### Table of elastic constant C12, volume per atom and elastic constant C13 for crystals of space group R-3m

This table collects the calculated elastic constant C12, volume per atom and elastic constant C13 of 10 crystals of space group R-3m. All values come from PET-MAD-S 1.6 calculations carried out in UPET.

| crystal | C12 (GPa) | volume per atom (Å³) | C13 (GPa) |
|---|---|---|---|
| Nb3N2 | 139.1 | 12.6 | 206 |
| Ta6NbC7 | 132.0 | 11.1 | 191 |
| TiTaSi2 | 79.3 | 16.5 | 124 |
| ZrCdN2 | 115.4 | 12.8 | 96 |
| InAgO2 | 69.4 | 14.7 | 81 |
| Sn2SeS | 29.9 | 26.0 | 41 |
| Mg4AlIn3 | 34.9 | 21.8 | 37 |
| Ac4LiHgGe2 | 39.0 | 30.4 | 34 |
| SnPb6Te7 | 18.4 | 34.8 | 32 |
| LiYS2 | 29.6 | 20.4 | 22 |

There is a general tendency for a larger volume per atom to be accompanied by a lower elastic constant C12. The tendency does not hold for Ac4LiHgGe2 and LiYS2. Here the crystal with the larger volume per atom, Ac4LiHgGe2 (30.4 Å³ against 20.4 Å³), has the higher elastic constant C12 (39.0 GPa against 29.6 GPa).